Shown below are 11 crystals that contain indium with their minimum optical phonon frequency and volume per atom. All values were calculated with PBEsol using VASP.

```
crystal                min. optical phonon at Γ (cm⁻¹)  volume per atom (Å³)
Cr6InSi (Pm-3)                                  143.56                 12.28
In2Ge (antifluorite)                            100.25                 25.91
GaInAsN (Pmm2)                                   77.62                 18.59
Rb2ScInSe4 (I-42m)                               60.63                 29.34
InCuGe (half-Heusler)                            58.13                 19.56
InCuSe2 (P-4m2)                                  49.97                 24.15
InAgCl2 (R-3m)                                   45.54                 24.51
InBi (P4/nmm)                                    43.94                 29.29
MgInBi (P4/nmm)                                  40.64                 27.89
InSn3 (Cu3Au type)                               20.97                 26.30
Sc2AlInN4 (P4/mmm)                              -59.58                 11.01
```

Of the crystals in the table, Cr6InSi has the highest minimum optical phonon frequency at 143.56 cm⁻¹, and Sc2AlInN4 has the lowest, at -59.58 cm⁻¹. In this table, the volume per atom and the minimum optical phonon frequency show no clear relation to each other. When a phonon frequency in the table is negative, it is in fact imaginary, and the structure cannot be stable in the form shown.